The following table summarises elastic constant C11, Debye temperature, density and elastic constant C33 for 11 crystals of space group P3m1. The values were computed in SevenNet at the SevenNet-0 level.

| crystal | C11 (GPa) | elastic Debye temperature (K) | density (g/cm³) | C33 (GPa) |
|---|---|---|---|---|
| Ti2AlCu | 122.94 | 256.4 | 4.9 | 162 |
| Cd6TeSeS4 | 63.79 | 181.2 | 4.9 | 73 |
| Mg2HgTe2Se | 51.15 | 162.2 | 4.9 | 64 |
| Zn7HgTe2S6 | 84.70 | 232.3 | 4.9 | 102 |
| AlGa3In2As6 | 82.10 | 231.1 | 4.9 | 92 |
| Zn2CdHgS4 | 81.07 | 230.3 | 5.1 | 103 |
| Cd3HgSe2S2 | 66.23 | 170.8 | 5.6 | 71 |
| Mn2HgTe2Se | 59.03 | 141.3 | 5.7 | 71 |
| ZrTiNbO6 | 326.15 | 583.0 | 5.8 | 272 |
| TiNbCrN3 | 285.43 | 430.6 | 6.6 | 159 |
| TaWMoN3 | 505.30 | 421.0 | 13.2 | 728 |

Of the crystals listed, ZrTiNbO6 has the highest Debye temperature, at 583.0 K, and Mn2HgTe2Se the lowest, at 141.3 K. Crystals with a higher Debye temperature tend to have a higher elastic constant C11 as well, though not without exceptions. One departure from this is found for Cd6TeSeS4 compared with Cd3HgSe2S2. The Debye temperature is higher for Cd6TeSeS4 (181.2 K against 170.8 K), but the elastic constant C11 is lower (63.79 GPa against 66.23 GPa). If the table is divided, the 3 crystals that contain titanium give a mean Debye temperature of 423.3 K, and the others give 221.3 K.